## Mean nearest-neighbour distances in a set of crystals that contain zirconium

We calculated the mean nearest-neighbour distances of 20 crystals that contain zirconium with PET-OMAD-S, using UPET 0.3.1, and the results are collected in the table. The mean atomic mass comes straight from the formula and is not an outcome of the calculations.

| crystal | structure | mean atomic mass (u) | mean nearest-neighbour distance (Å) |
|---|---|---|---|
| ZrTi2C | P6_3/mmc | 50 | 2.336 |
| Zr2Hf2WC5 | R-3m | 78 | 2.272 |
| Zr2TiN3 | P-3m1 | 45 | 2.204 |
| ZrMoC2 | P4/mmm | 53 | 2.233 |
| ZrSiO | P4/nmm | 45 | 2.229 |
| ZrBe | C2/m | 50 | 2.484 |
| Ba4ZrHf3S12 | P-1 | 78 | 2.629 |
| ZrHf7Si8 | Pmmm | 98 | 2.699 |
| Zr2N2O | Cc | 45 | 2.061 |
| ZrTaWN3 | P3m1 | 83 | 2.180 |
| ZrTi3O8 | P2/m | 30 | 1.968 |
| Zr3HfO8 | P1 | 48 | 2.062 |
| ZrTi2Zn2Sn2 | Fmmm | 79 | 2.714 |
| Zr2NbVSi4 | Pmmm | 55 | 2.627 |
| ZrS2 | fluorite | 52 | 2.673 |
| Zr2HfTiO8 | P-42m | 45 | 1.985 |
| ZrHfTiN3 | P3m1 | 60 | 2.187 |
| Zr5TaC4 | P3m1 | 69 | 2.233 |
| ZrNiCu | P-62m | 71 | 2.511 |
| BaZrAl2O6 | P4/mmm | 38 | 1.997 |

The mean atomic mass and the mean nearest-neighbour distance tend to move together. A higher mean atomic mass usually comes with a larger mean nearest-neighbour distance, but not in every case. The tendency does not always hold. For ZrTaWN3 the mean atomic mass is 83 u, for ZrS2 it is 52 u. The mean nearest-neighbour distance of ZrTaWN3 is 2.180 Å, which is smaller than the 2.673 Å of ZrS2.

We see the same kind of departure with ZrHfTiN3 and ZrTi2C. Here the mean atomic mass is higher for ZrHfTiN3 (60 u) than for ZrTi2C (50 u), and still the mean nearest-neighbour distance of ZrHfTiN3 is smaller, at 2.187 Å as opposed to 2.336 Å for ZrTi2C. No crystal in the table exceeds ZrTi2Zn2Sn2 in mean nearest-neighbour distance, which reaches 2.714 Å there, and none falls below ZrTi3O8, at 1.968 Å.